For 13 crystals that contain germanium, the bulk modulus, longitudinal speed of sound and formation energy were calculated with HSE06 using the unnamed plane-wave code. The results are given in the table. Mean atomic masses were computed from the formula of each crystal and are not results of the calculations.

| crystal | bulk modulus (GPa) | mean atomic mass (u) | longitudinal speed of sound (km/s) | formation energy (eV/atom) |
|---|---|---|---|---|
| Zr4Si3Ge5 (Cm) | 125.74 | 68 | 6.23 | −0.67 |
| Al3Ni4Ge (Im-3m) | 175.55 | 49 | 6.33 | −0.59 |
| FeCoRuGe (F-43m) | 210.43 | 72 | 5.87 | −0.41 |
| TiMnIrGe (F-43m) | 243.74 | 92 | 6.09 | −0.41 |
| Zn3Si2GeP6 (C2) | 89.68 | 43 | 6.71 | −0.31 |
| VMoSi2Ge2 (Aem2) | 190.56 | 58 | 7.41 | −0.30 |
| Zn3SiGe2P6 (C2) | 86.57 | 46 | 6.40 | −0.28 |
| W2Si3Ge (Amm2) | 230.28 | 87 | 6.88 | −0.24 |
| Ir3Ge (I4/mcm) | 322.62 | 162 | 5.14 | −0.22 |
| VMoGe4 (Cmme) | 171.70 | 73 | 6.49 | −0.15 |
| NiGe2 (fluorite) | 120.82 | 68 | 4.78 | −0.15 |
| Ge5SnN8 (Pm) | 181.30 | 42 | 7.19 | 0.02 |
| WGe2 (I4/mmm) | 200.41 | 110 | 5.92 | 0.05 |

A higher mean atomic mass is mostly accompanied by a higher bulk modulus in this table. Compared with Ge5SnN8, NiGe2 has a higher mean atomic mass (68 u against 42 u) and nevertheless a lower bulk modulus (120.82 GPa against 181.30 GPa). A further exception is VMoGe4: its mean atomic mass of 73 u is higher than that of VMoSi2Ge2 (58 u), yet its bulk modulus of 171.70 GPa is lower than that of VMoSi2Ge2 (190.56 GPa). Ir3Ge has the highest bulk modulus of all entries, 322.62 GPa, while Zn3SiGe2P6 has the lowest bulk modulus, 86.57 GPa.